**Work function, surface energy, density of states near the Fermi level and net spin moment per atom of films with (110) faces: calculated values**

The table below lists the work function, surface energy, density of states near the Fermi level and net spin moment per atom of 15 films with (110) faces. All values were calculated with PBE in Quantum ESPRESSO 7.5.

```
crystal       crystal structure    film  work function (eV)  surface energy (J/m²)  DOS within 0.2 eV of the Fermi level (states/eV per atom)  net moment per atom (μB)
Ti2CrN3(110)             I4/mmm   8.4 Å                3.40                    1.1                                                        0.3                      0.44
MnZn2Cu(110)             P4/mmm   7.7 Å                4.31                    1.4                                                        0.6                      0.82
Co(110)                     fcc   5.0 Å                4.42                    2.5                                                        1.2                      1.78
MnCoSb(110)        half-Heusler  10.3 Å                4.52                    1.4                                                        0.8                      1.01
Fe3Ni2(110)              I4/mmm   5.3 Å                4.54                    2.4                                                        1.1                      1.96
MnSb4(110)                 C2/m   7.9 Å                4.55                    0.6                                                        0.5                      0.68
MnNi(110)             CsCl type  10.3 Å                4.58                    1.7                                                        0.6                      2.19
FeNi2(110)               I4/mmm   7.1 Å                4.61                    2.3                                                        1.1                      1.39
MnGaCo2(110)            Heusler   6.1 Å                4.66                    2.1                                                        1.0                      1.23
MnCo2Au(110)               Pmm2   8.6 Å                4.66                    1.5                                                        0.9                      1.84
FeRh(110)             CsCl type   4.3 Å                4.70                    1.9                                                        0.7                      2.17
NiAg2Pd(110)               Pmmm   9.1 Å                4.75                    1.0                                                        1.1                      0.15
LiCoO2(110)              P4/mmm   4.2 Å                4.76                    0.3                                                        0.6                      0.75
CoNi2Cu(110)               P4mm   5.3 Å                4.79                    2.2                                                        1.5                      0.79
Fe3C2(110)               I4/mmm   4.0 Å                4.86                    0.8                                                        0.7                      0.89
```

The largest net spin moment per atom in the table belongs to MnNi(110), with 2.19 μB. The smallest net spin moment per atom is that of NiAg2Pd(110), with 0.15 μB. Crystals with a higher surface energy generally have a larger net spin moment per atom as well, although the relation is not strict. Co(110) and MnNi(110) do not follow the tendency. The surface energy is 2.5 J/m² for Co(110) and 1.7 J/m² for MnNi(110), so higher for Co(110), while the net spin moment per atom of Co(110) (1.78 μB) is smaller than that of MnNi(110) (2.19 μB). Another exception concerns CoNi2Cu(110), whose surface energy of 2.2 J/m² is higher than the 1.5 J/m² of MnCo2Au(110), while its net spin moment per atom of 0.79 μB is nonetheless smaller than the 1.84 μB of MnCo2Au(110).